**Longitudinal speed of sound, transverse speed of sound and Young's modulus across crystals of space group Pnma**

Below are 7 crystals of space group Pnma. For each one, the table shows the longitudinal speed of sound, transverse speed of sound and Young's modulus that come out of our PBE calculations in the unnamed plane-wave code.

```
crystal  longitudinal speed of sound (km/s)  transverse speed of sound (km/s)  Young's modulus (GPa)
AlHO2                                 9.376                               5.8                 262.31
CrHO2                                 7.683                               4.5                 210.76
GaHO2                                 6.631                               3.8                 181.03
YCoO3                                 7.189                               3.9                 241.19
ScHO2                                 7.393                               4.2                 144.59
SrZnO2                                5.383                               3.0                 126.40
SrMgO2                                5.457                               3.3                 109.41
```

The table shows a clear tendency. Crystals whose longitudinal speed of sound is higher mostly have a Young's modulus that is higher too. Compare CrHO2 with YCoO3. With 7.683 km/s against 7.189 km/s, CrHO2 has the higher longitudinal speed of sound, yet its Young's modulus of 210.76 GPa comes out lower than the 241.19 GPa we find for YCoO3. If we scan the Young's modulus column, AlHO2 comes out on top and SrMgO2 ends up at the bottom.